Minimum direct gaps in crystals of four elements, calculated values

The minimum direct gaps shown for these 9 crystals of four elements come from PBE0+D3(BJ)-ATM calculations run in the unnamed code. The geometries used here had been relaxed with r2SCAN. No calculation is needed for the mean atomic mass, which the formula fixes.

| crystal | minimum direct gap (eV) | mean atomic mass (u) |
|---|---|---|
| AlGa2SbAs2 (P3m1) | 1.286 | 73.01 |
| Mg2Zn2CdTe5 (Imm2) | 2.958 | 92.98 |
| Ba2NbInO6 (P4/mmm) | 3.484 | 57.84 |
| Ba2TaInO6 (P4/mmm) | 4.130 | 66.64 |
| Sc2TaVO8 (I-4) | 4.856 | 37.48 |
| Mg4SiSnO8 (F-43m) | 5.785 | 26.57 |
| Mg4SiGeO8 (F-43m) | 6.691 | 23.28 |
| Mg4HfSiO8 (F-43m) | 6.944 | 30.84 |
| Mg4TiSiO8 (F-43m) | 7.310 | 21.51 |

At 7.310 eV, the minimum direct gap of Mg4TiSiO8 is the largest in the table. That of AlGa2SbAs2, at 1.286 eV, is the smallest. As a rule, the mean atomic mass is lower where the minimum direct gap is larger, with some exceptions. One exception is Mg2Zn2CdTe5. It has a larger minimum direct gap than AlGa2SbAs2, 2.958 eV against 1.286 eV, but a higher mean atomic mass, 92.98 u against 73.01 u. Crystals that contain silicon, 4 in number, average 6.683 eV in minimum direct gap. The remaining ones average 3.343 eV.

Calculations of this kind do not show whether all of these crystals can be made, and some exist only on paper.